Table of bulk modulus and elastic constant C13 for crystals that contain manganese

The following table gives bulk modulus and elastic constant C13 for 18 crystals that contain manganese, as calculated by UPET 0.3.1 at the PET-OMat-S level.

<table>
<tr><th>crystal</th><th>structure</th><th>bulk modulus (GPa)</th><th>C13 (GPa)</th></tr>
<tr><td>Mn2Al3Co</td><td>P4/mmm</td><td>150.31</td><td>112</td></tr>
<tr><td>Ca4Mn2Ga2O11</td><td>P4/mmm</td><td>135.94</td><td>66</td></tr>
<tr><td>ScTaMnCo</td><td>P4mm</td><td>153.27</td><td>82</td></tr>
<tr><td>MnCo6Ni5</td><td>P3m1</td><td>161.08</td><td>73</td></tr>
<tr><td>MnCoNi6</td><td>P4/mmm</td><td>180.91</td><td>145</td></tr>
<tr><td>Mn6GePb</td><td>P4/mmm</td><td>97.83</td><td>82</td></tr>
<tr><td>TiV3Mn8</td><td>P-4m2</td><td>200.52</td><td>170</td></tr>
<tr><td>MnFe3Pt2</td><td>P4/mmm</td><td>229.18</td><td>152</td></tr>
<tr><td>Mn2NiAuBi2</td><td>R3m</td><td>75.14</td><td>59</td></tr>
<tr><td>Mn3GaFe3Bi</td><td>P-6m2</td><td>63.89</td><td>19</td></tr>
<tr><td>MnCo2RuPb2</td><td>P-3m1</td><td>127.93</td><td>100</td></tr>
<tr><td>MnZnSeS</td><td>R3m</td><td>68.59</td><td>47</td></tr>
<tr><td>MnGa2Ru</td><td>P4/mmm</td><td>116.29</td><td>102</td></tr>
<tr><td>Nb3V3Mn2</td><td>R3m</td><td>193.31</td><td>172</td></tr>
<tr><td>Mn6GaBi</td><td>P-6m2</td><td>70.90</td><td>38</td></tr>
<tr><td>MnAlNiPd</td><td>P4mm</td><td>142.96</td><td>136</td></tr>
<tr><td>CaMnSeS</td><td>R3m</td><td>61.00</td><td>40</td></tr>
<tr><td>MnFe2Ni12Pd</td><td>R-3m</td><td>178.07</td><td>95</td></tr>
</table>

The data show a general tendency for elastic constant C13 to increase as bulk modulus increases. MnCo6Ni5 departs from the tendency relative to MnGa2Ru: bulk modulus 161.08 GPa against 116.29 GPa, elastic constant C13 73 GPa against 102 GPa. Its elastic constant C13 is thus lower although its bulk modulus is higher. A further exception is MnFe2Ni12Pd, which has the higher bulk modulus (178.07 GPa against 142.96 GPa for MnAlNiPd), yet its elastic constant C13 is lower than that of MnAlNiPd (95 GPa against 136 GPa). The 3 crystals that contain bismuth have a mean elastic constant C13 of 39 GPa. For the others, the mean is 105 GPa.